This table collects calculated values of transverse speed of sound, Poisson's ratio, band gap and shear modulus for 10 crystals that contain silicon. The calculations used PBEsol as implemented in VASP.

\begin{tabular}{lrrrrr}
\hline
crystal & structure & transverse speed of sound (km/s) & Poisson's ratio & band gap (eV) & shear modulus (GPa) \\
\hline
Si2GePbO8 & C2/m & 4.3 & 0.274 & 1.286 & 122.78 \\
Si5GeSn2 & Amm2 & 3.3 & 0.248 & 0.000 & 44.26 \\
Ga2SiS & I-42d & 3.1 & 0.266 & 1.317 & 37.11 \\
LuIn2Si & P4/mmm & 1.9 & 0.313 & 0.000 & 32.12 \\
HfSi2GeO8 & Pmmm & 4.7 & 0.267 & 1.754 & 137.30 \\
SrSi & Cmcm & 3.0 & 0.216 & 0.000 & 33.05 \\
Si5CN8 & F-43m & 7.4 & 0.217 & 1.960 & 218.98 \\
Si2Sn & P3m1 & 3.2 & 0.251 & 0.000 & 41.38 \\
TiSi3O8 & Pmmm & 6.3 & 0.239 & 1.055 & 169.37 \\
Cr3Si & Fm-3m & 3.7 & 0.323 & 0.000 & 93.44 \\
\hline
\end{tabular}

Where the band gap is larger, the transverse speed of sound is usually higher too. The tendency does not hold for Ga2SiS and Cr3Si. Although the band gap is larger for Ga2SiS, at 1.317 eV compared with 0.000 eV, its transverse speed of sound of 3.1 km/s is lower than the 3.7 km/s of Cr3Si. Of the crystals in the table, 3 contain oxygen. Their band gap averages 1.365 eV, against 0.468 eV for the others.

With PBEsol, calculated band gaps usually fall below the measured values.